Overview of crystals that contain tellurium with calculated mean nearest-neighbour distance, formation energy and band gap

The values in this table come from MS1 calculations in VASP and cover the mean nearest-neighbour distance, formation energy and band gap of 8 crystals that contain tellurium. The mean atomic mass in the table follows from the formula and is not a calculated result.

```
crystal         structure  mean nearest-neighbour distance (Å)  mean atomic mass (u)  formation energy (eV/atom)  band gap (eV)
CdAu2SiTe4          I-42m                               2.6361                 130.6                     -0.1409            0.0
CdCu2SiTe4          I-42m                               2.5884                  97.2                     -0.1641            0.7
InAuTe2             I-42d                               2.7353                 141.7                     -0.2679            0.0
AlAuTe2             I-42d                               2.6657                 119.8                     -0.3632            0.5
Li2CdSiTe4          I-42m                               2.6224                  83.1                     -0.5587            1.7
Zn2Be3CdTe3Se3       P31m                               2.3642                  74.2                     -0.5696            1.8
SrAg2Te2            P-3m1                               2.9427                 111.7                     -0.7821            1.1
Al2TeS2            I4_1md                               2.3438                  49.1                     -0.9822            3.2
```

CdAu2SiTe4 has the highest formation energy in the table, at -0.1409 eV/atom, and Al2TeS2 the lowest, at -0.9822 eV/atom. In general, the formation energy falls as the band gap rises, although not in every case. The tendency does not hold between CdCu2SiTe4 and InAuTe2: the band gap is 0.7 eV for CdCu2SiTe4 and 0.0 eV for InAuTe2, but the formation energy is -0.1641 eV/atom for CdCu2SiTe4 and -0.2679 eV/atom for InAuTe2, so CdCu2SiTe4 has the higher formation energy. Averaged over the 3 crystals that contain gold, the formation energy is -0.2573 eV/atom, compared with -0.6113 eV/atom for the rest.